Debye temperature, minimum direct gap and mean nearest-neighbour distance for a set of crystals that contain tin

For 15 crystals that contain tin, the Debye temperature, minimum direct gap and mean nearest-neighbour distance below were computed with r2SCAN using VASP.

```
crystal	elastic Debye temperature (K)	minimum direct gap (eV)	mean nearest-neighbour distance (Å)
GeSnO4 (F-43m)	313.54	2.802	1.764
Si3SnO8 (Cmmm)	928.11	4.302	1.804
Si2SnPbO8 (Cmmm)	630.50	1.597	1.843
SiGe2SnO8 (Pmmm)	755.82	2.394	1.863
Si2SnC3 (P6_3mc)	781.81	2.833	1.916
SiSn2N4 (spinel)	713.88	2.040	1.923
GeSn3O8 (Cmmm)	593.19	1.668	1.969
Mg2SnO4 (spinel)	577.17	2.703	2.002
CaSnO3 (R-3)	486.56	4.056	2.107
KLaSn2O6 (P4/mmm)	540.18	2.842	2.186
Si7Sn (P-43m)	527.44	0.391	2.399
Si5Sn2Pb (P-42m)	340.13	0.227	2.485
SiSn (P6_3mc)	337.15	0.611	2.600
MgSnAs2 (I-42d)	263.34	0.975	2.618
CsSnI3 (cubic perovskite)	129.64	0.506	3.380
```

Of all entries, Si3SnO8 has the highest Debye temperature, at 928.11 K, while CsSnI3 has the lowest, at 129.64 K. The Debye temperature mostly falls as the mean nearest-neighbour distance rises: a larger mean nearest-neighbour distance tends to come with a lower Debye temperature. Compare GeSn3O8 and GeSnO4: the mean nearest-neighbour distance is 1.969 Å against 1.764 Å, so larger for GeSn3O8, but the Debye temperature of GeSn3O8, 593.19 K, is higher than the 313.54 K of GeSnO4. For the 8 crystals that contain silicon, the Debye temperature averages 626.86 K. For the others it averages 414.80 K.

Calculations of this kind leave open whether all these crystals can be made. Some are known only on paper.